## A table of minimum direct gaps for crystals of space group I4/mmm

We calculated the minimum direct gaps of 6 crystals of space group I4/mmm with TPSS, using VASP 6.6.1. The table shows the results. All structures used here had first been relaxed with PBEsol. The mean atomic mass was not calculated with the method above. It follows from the chemical formula.

<table>
<tr><th>crystal</th><th>minimum direct gap (eV)</th><th>mean atomic mass (u)</th></tr>
<tr><td>K2HgO2</td><td>2.467</td><td>62.2</td></tr>
<tr><td>Li2Ta2PbO7</td><td>2.925</td><td>57.9</td></tr>
<tr><td>Sc3In2N5</td><td>0.609</td><td>43.5</td></tr>
<tr><td>Sc3Ga2N5</td><td>0.454</td><td>34.4</td></tr>
<tr><td>Sc2AlN3</td><td>0.394</td><td>26.5</td></tr>
<tr><td>Sc3Al2N5</td><td>0.307</td><td>25.9</td></tr>
</table>

As a tendency, the minimum direct gap increases with the mean atomic mass, so crystals with a higher mean atomic mass mostly show a larger minimum direct gap. Compared with Li2Ta2PbO7, K2HgO2 has a higher mean atomic mass (62.2 u against 57.9 u) but a smaller minimum direct gap (2.467 eV against 2.925 eV), which runs against the trend.